The table lists the distance to the site's neighbours, maximum gap near the Fermi level and change in volume per atom of 16 point defects in crystals that contain nitrogen, calculated with PBE in VASP.

| crystal | crystal structure | defect | mean distance to neighbours (Å) | max. gap near the Fermi level (eV) | change in volume (%) |
|---|---|---|---|---|---|
| YAl3N4 | C2/m | Cd-doped, cell of 32 atoms | 2.37 | 1.929 | 2.6 |
| TaNO | P2_1/c | 12.5% S | 2.36 | 1.701 | 5.0 |
| MgTiN2 | Pnma | S-doped, cell of 32 atoms | 2.34 | 0.707 | 3.7 |
| MgGeN2 | R-3m | In-doped, cell of 28 atoms | 2.28 | 1.659 | 4.1 |
| YSc2AlN4 | C2/m | 25% Zr, +1% biaxial strain in the (100) plane | 2.27 | 0.360 | 0.2 |
| Al2GaInN4 | Pm | Sn-doped, cell of 32 atoms | 2.13 | 1.252 | 2.6 |
| MgSiN2 | Pna2_1 | Zn-doped, cell of 32 atoms | 2.09 | 3.797 | −0.3 |
| AlN | wurtzite | Mg-doped, cell of 36 atoms | 2.05 | 3.826 | 1.3 |
| Ga3InN4 | Pc | 6.25% C | 2.04 | 0.881 | 0.6 |
| Ga5InN6 | Pm | 16.7% C | 2.04 | 0.378 | 1.7 |
| GaAlN2 | P3m1 | 8.33% Zn | 2.02 | 2.372 | 0.1 |
| Al3Ga2InN6 | P3m1 | Ge-doped, cell of 36 atoms | 1.93 | 0.549 | 1.3 |
| Si2GeN4 | I-42d | O-doped, cell of 28 atoms | 1.92 | 1.270 | 1.8 |
| Ga2InN3 | R3 | Al-doped, cell of 24 atoms | 1.91 | 1.000 | −3.6 |
| AlGaB4N6 | P3m1 | 25% Si | 1.82 | 2.167 | 7.6 |
| LiH2N | Fddd | 25% Si | 1.53 | 0.682 | 22.6 |

Of all entries, Mg-doped AlN shows the largest maximum gap near the Fermi level (3.826 eV) and YSc2AlN4 with 25% Zr the smallest maximum gap near the Fermi level (0.360 eV). No trend links the distance to the site's neighbours to the maximum gap near the Fermi level among the listed crystals.